### Maximum atomic spin moment and band gap on the k-point mesh of crystals that contain lead

Here are 18 crystals that contain lead. We calculated their maximum atomic spin moment and band gap on the k-point mesh with r2SCAN, using VASP. Structures first, then these numbers. The structures were relaxed with PBE+U. Zero stands for any gap under 0.1 eV. Everything is calculated except the mean atomic mass. That one you read off the formula.

```
crystal	max. spin moment of an atom (μB)	mean atomic mass (u)	gap on the k-point mesh (eV)
MnSiPbO4 (Pnma)	4.6	51	2.73
MnPbO2 (R-3m)	4.5	74	0.13
Fe2WPb3O9 (P-3m1)	4.0	71	1.95
VFePbO5 (C2/m)	4.0	49	1.51
Ca2Fe2PbO7 (Cmc2_1)	4.0	43	0.41
Fe4PbO7 (C2/c)	3.9	45	2.13
Ti3Mn2Pb5O15 (Pmm2)	2.9	61	0.00
CoWPb2O6 (C2/m)	2.7	75	0.00
Co4Pb2O9F2 (C2/m)	2.4	49	0.00
VPbBO4 (Cmce)	1.9	48	0.31
RbNiPbO4 (Pnma)	1.8	59	0.38
TlNi2PbF9 (C2/c)	1.8	54	0.66
NiPbO3 (R3c)	1.6	63	0.00
V4SnPb5O15 (Cm)	1.0	64	1.06
RbCrPbO4 (Pnma)	1.0	58	0.19
Ni6PbO8 (I4/m)	0.0	46	0.75
VPbBO5 (P3_1)	0.0	44	3.02
Hf2V2Pb4O13 (Imm2)	0.0	71	1.88
```

There are 4 crystals here that contain iron. On average their maximum atomic spin moment is 4.0 μB, against 1.9 μB for the remaining ones. Sort by the mean atomic mass and look at the maximum atomic spin moment. It jumps around. No clear relation.